# A table of nitrogen-doped crystals that contain oxygen with their substitution energy, maximum gap near the Fermi level and distance to the site's neighbours

For 15 nitrogen-doped crystals that contain oxygen, the table gives the substitution energy, maximum gap near the Fermi level and distance to the site's neighbours. These are calculated values, obtained with r2SCAN in the unnamed code.

| crystal | crystal structure | defect | substitution energy (eV) | max. gap near the Fermi level (eV) | mean distance to neighbours (Å) |
|---|---|---|---|---|---|
| Ba2LaRuO6 | R-3 | N-doped, cell of 30 atoms | 4.209 | 0.379 | 1.670 |
| Cu2O | Pn-3m | N-doped, cell of 24 atoms | 2.619 | 0.781 | 1.799 |
| Ca2PtO4 | Pbam | N-doped, cell of 28 atoms | 3.355 | 0.878 | 1.999 |
| Na2TaNbO6 | R3 | N-doped, cell of 30 atoms | 5.305 | 1.100 | 2.041 |
| HfTi3O8 | Cm | N-doped, cell of 36 atoms | 5.505 | 1.631 | 2.036 |
| ZrTiO4 | Pmc2_1 | N-doped, cell of 24 atoms | 5.643 | 1.977 | 2.083 |
| ZrHf3O8 | P2/m | N-doped, cell of 24 atoms | 5.437 | 2.190 | 2.162 |
| SiGeO4 | Cmmm | N-doped, cell of 24 atoms | 4.474 | 2.296 | 1.860 |
| Y2TaNbO8 | C2 | N-doped, cell of 24 atoms | 5.381 | 2.440 | 1.977 |
| Sc2O3 | R-3c | N-doped, cell of 40 atoms | 5.596 | 2.513 | 2.181 |
| La2MgHfO6 | P2_1/c | N-doped, cell of 40 atoms | 5.558 | 3.109 | 2.147 |
| La2Si2O7 | P2_1/m | N-doped, cell of 44 atoms | 5.524 | 3.217 | 1.712 |
| Na2SO4 | Fddd | N-doped, cell of 28 atoms | 4.957 | 3.520 | 1.559 |
| ThO2 | fluorite | N-doped, cell of 24 atoms | 6.079 | 4.144 | 2.435 |
| Mg2SiO4 | P-3m1 | N-doped, cell of 42 atoms | 6.127 | 4.573 | 1.677 |

The maximum gap near the Fermi level is largest for N-doped Mg2SiO4, at 4.573 eV, and smallest for N-doped Ba2LaRuO6, at 0.379 eV. There is a tendency for the substitution energy and the maximum gap near the Fermi level to rise together: crystals with a higher substitution energy usually have a larger maximum gap near the Fermi level. N-doped ZrTiO4 and N-doped Na2SO4 go against the tendency. Although the substitution energy of N-doped ZrTiO4 is higher (5.643 eV versus 4.957 eV), its maximum gap near the Fermi level is smaller than that of N-doped Na2SO4 (1.977 eV versus 3.520 eV). We consider neutral defects only, with energies for atoms exchanged with the pure elements.